Listed below are 12 crystals that contain oxygen together with their density and Young's modulus, as calculated in UPET at the PET-OMat-S level.

| crystal | structure | density (g/cm³) | Young's modulus (GPa) |
|---|---|---|---|
| CaTiO3 | cubic perovskite | 3.84 | 254 |
| MgGeO3 | R-3 | 4.76 | 229 |
| TiNbO4 | Pmn2_1 | 4.93 | 246 |
| Fe3SeO6 | R3 | 5.03 | 126 |
| Ti2VWO8 | C2/m | 5.71 | 234 |
| Li2BiSbO6 | P4/m | 5.86 | 149 |
| BaZrFe2O6 | P4/mmm | 6.00 | 146 |
| Cu2SO | R-3m | 6.18 | 114 |
| K2OsMoO6 | P4/mmm | 6.23 | 264 |
| Cd2WGeO6 | R3 | 6.76 | 85 |
| BaHfAl2O6 | P4/mmm | 7.22 | 285 |
| Zn2Re2O7 | Fd-3m | 7.79 | 168 |

In this table there is no clear relation between the Young's modulus and the density. Averaged over the 3 crystals that contain titanium, the Young's modulus is 245 GPa. For the remaining crystals it is 174 GPa. Of the crystals listed, BaHfAl2O6 has the highest Young's modulus (285 GPa) and Cd2WGeO6 the lowest (85 GPa).